## Table of mean nearest-neighbour distances for a set of crystals that contain antimony

The table below lists the mean nearest-neighbour distances of 10 crystals that contain antimony, as calculated with PBEsol in VASP 6.6.1. The mean atomic mass is given by the composition and is therefore independent of the calculations reported here.

```
crystal      structure  mean atomic mass (u)  mean nearest-neighbour distance (Å)
Co2Sb2PS            Pm                    71                               2.3052
AlGa7Sb3As5         Cm                    78                               2.4873
CoSb2           P2_1/c                   101                               2.5013
ScCdSbS            R3m                    78                               2.5741
In2SbCl         Pmn2_1                    97                               2.7033
Ga3Sb2As          P3m1                    88                               2.5471
AlIn4Sb5           R3m                   110                               2.7732
RuSb4              P-1                   118                               2.6280
GaSb11              Cm                   117                               2.8731
Al3Ga2BSb6          Cm                    80                               2.4934
```

- The largest mean nearest-neighbour distance in the table belongs to GaSb11 (2.8731 Å), the smallest to Co2Sb2PS (2.3052 Å).
- In general, the higher the mean atomic mass, the larger the mean nearest-neighbour distance, with some exceptions.
- This does not hold for CoSb2 and ScCdSbS. The mean atomic mass is 101 u for CoSb2 and 78 u for ScCdSbS, while the mean nearest-neighbour distance is 2.5013 Å and 2.5741 Å, so the mean nearest-neighbour distance of CoSb2 is smaller.